Using GPAW 26.7.0, I obtained the minimum direct gaps of 11 crystals of three elements at the GLLB-SC level. These calculated values are listed in the table. The structures used here had been relaxed with r2SCAN in advance. The mean atomic mass is given for reference and comes from the chemical formula, not from any calculation.

| crystal | mean atomic mass (u) | minimum direct gap (eV) |
|---|---|---|
| Ge2Bi2Te5 (Cm) | 133.47 | 0.73 |
| HgPbS2 (P3m1) | 117.98 | 1.70 |
| Ge3SnTe4 (C2/m) | 105.88 | 0.59 |
| Ba2HfS4 (I4/mmm) | 83.06 | 2.19 |
| Ga4SnSe7 (Pc) | 79.20 | 2.85 |
| HfCdO3 (C2/m) | 67.78 | 5.06 |
| GaInS3 (C2/m) | 56.14 | 2.04 |
| ZrHfO4 (Pmmn) | 55.62 | 7.40 |
| BaTiO3 (I4/m) | 46.64 | 4.85 |
| GaAlN2 (Pmn2_1) | 31.18 | 4.65 |
| NaNO2 (Imm2) | 17.25 | 4.62 |

I observe a general tendency for the minimum direct gap to be smaller in crystals whose mean atomic mass is higher, with some exceptions. This does not hold for HfCdO3 and NaNO2. Although HfCdO3 has the higher mean atomic mass (67.78 u against 17.25 u), its minimum direct gap (5.06 eV) is larger than that of NaNO2 (4.62 eV). In this set, the minimum direct gap is largest for ZrHfO4 and smallest for Ge3SnTe4, at 7.40 eV and 0.59 eV respectively.